Calculations with SevenNet-0+D3(BJ) in SevenNet gave the mean nearest-neighbour distance and surface energy of the 6 films with (001) faces in this table.

| crystal | crystal structure | film | mean nearest-neighbour distance (Å) | surface energy (J/m²) |
|---|---|---|---|---|
| TaNO(001) | P2_1/c | 7.7 Å | 1.95 | 1.900 |
| MgSiO3(001) | C2/m | 11.1 Å | 1.70 | 1.764 |
| GeSnO4(001) | P2_1/c | 7.7 Å | 1.90 | 1.554 |
| ScTaO4(001) | P2/c | 5.1 Å | 1.91 | 1.416 |
| RhAsTe(001) | P2_13 | 15.4 Å | 2.50 | 1.054 |
| CsI(001) | rock salt | 15.3 Å | 3.82 | 0.115 |

Crystals with a higher surface energy mostly have a smaller mean nearest-neighbour distance. An exception: TaNO(001) has a higher surface energy than GeSnO4(001) (1.900 J/m² against 1.554 J/m²), and still its mean nearest-neighbour distance of 1.95 Å is larger than that of GeSnO4(001), 1.90 Å. TaNO(001) has the highest surface energy in the table, 1.900 J/m². CsI(001) has the lowest surface energy, 0.115 J/m².